The table lists Debye temperature, maximum zone-centre phonon frequency without LO shift and elastic constant C44 for 13 crystals of two elements, calculated with SevenNet-0 in SevenNet.

| crystal | structure | elastic Debye temperature (K) | max. phonon at Γ, no LO shift (cm⁻¹) | C44 (GPa) |
|---|---|---|---|---|
| Hf5Cd | P-62m | 85 | 102.3 | 11.61 |
| InBi | zinc blende | 122 | 115.9 | 12.59 |
| TiRu | CsCl type | 339 | 147.8 | 47.02 |
| W3Sb7 | Im-3m | 204 | 169.8 | 35.60 |
| GaRu3 | Cu3Au type | 177 | 187.9 | 18.86 |
| AlNi | CsCl type | 359 | 218.8 | 65.05 |
| Cu7Ag | P-6m2 | 296 | 253.2 | 5.86 |
| LiHf5 | P-62m | 138 | 311.8 | 17.32 |
| InN | zinc blende | 359 | 405.9 | 69.08 |
| NbN | I4_1md | 633 | 546.5 | 128.56 |
| ZrO2 | fluorite | 584 | 552.6 | 62.36 |
| SiO2 | P4_2/mnm | 1166 | 963.9 | 214.94 |
| SiO2 | rutile | 1166 | 964.0 | 214.93 |

Debye temperature and maximum zone-centre phonon frequency without LO shift tend to rise together: where Debye temperature is higher, maximum zone-centre phonon frequency without LO shift is mostly higher. One exception: TiRu, with Debye temperature 339 K, has a maximum zone-centre phonon frequency without LO shift of 147.8 cm⁻¹, while LiHf5, with Debye temperature 138 K, has 311.8 cm⁻¹. So TiRu has the higher Debye temperature but its maximum zone-centre phonon frequency without LO shift is lower. The mean maximum zone-centre phonon frequency without LO shift is 826.8 cm⁻¹ among the 3 crystals that contain oxygen and 246.0 cm⁻¹ among the others.